Crystals of space group C2/m: effective hole mass, effective electron mass and minimum direct gap

The table below gives the effective hole mass, effective electron mass and minimum direct gap of 6 crystals of space group C2/m, calculated with r2SCAN in VASP 6.6.1. The structures used here had already been relaxed with another method, PBE+D3(BJ). One column is not a result of the calculations at all: the mean atomic mass is given by the formula.

| crystal | mean atomic mass (u) | hole mass (mₑ) | electron mass (mₑ) | minimum direct gap (eV) |
|---|---|---|---|---|
| B2PN | 16.7 | 0.55 | 0.25 | 1.34 |
| AlCl3 | 33.3 | 1.57 | 1.00 | 5.90 |
| MgCdCl4 | 46.4 | 1.48 | 0.47 | 4.77 |
| HfSn2S6 | 67.6 | 0.57 | 0.73 | 1.40 |
| GaIn2Se3 | 89.4 | 0.28 | 0.20 | 1.37 |
| BiSeS | 106.7 | 0.49 | 0.26 | 1.20 |

As a rule, the crystals with a larger effective electron mass also have a larger effective hole mass, though the rule is not strict. A counterexample is HfSn2S6, which has a larger effective electron mass than MgCdCl4 (0.73 mₑ against 0.47 mₑ) and still an effective hole mass that is smaller (0.57 mₑ against 1.48 mₑ). The effective hole mass runs from 0.28 mₑ for GaIn2Se3 up to 1.57 mₑ for AlCl3.